The table lists 16 crystals of space group P6_3/m with their mean nearest-neighbour distance, formation energy and density. We calculate all values with PBE in VASP.

```
crystal	mean nearest-neighbour distance (Å)	formation energy (eV/atom)	density (g/cm³)
LaH3O3	1.20	-1.95	4.335
SiP2O7	1.56	-2.31	2.789
SiAs2O7	1.72	-1.53	3.581
Sn3N4	2.05	0.32	5.698
Si3P4	2.25	0.08	2.268
Ge3P4	2.37	0.24	3.368
Si3As4	2.41	0.20	3.568
Sn3P4	2.54	0.24	3.771
Sn3As4	2.68	0.15	4.621
Sb3S4	2.69	-0.04	4.559
NaMo3Se3	2.72	-0.64	5.974
Ge3Sb4	2.74	0.24	4.845
GdCl3	2.81	-2.28	4.358
TlMo3Te3	2.88	-0.29	7.665
Sn3Sb4	2.91	0.18	5.000
LaCl3	2.96	-2.45	3.732
```

We find no clear link between the density and the formation energy in these crystals. At the top of the formation energy scale stands Sn3N4, with 0.32 eV/atom. At the bottom stands LaCl3, with -2.45 eV/atom.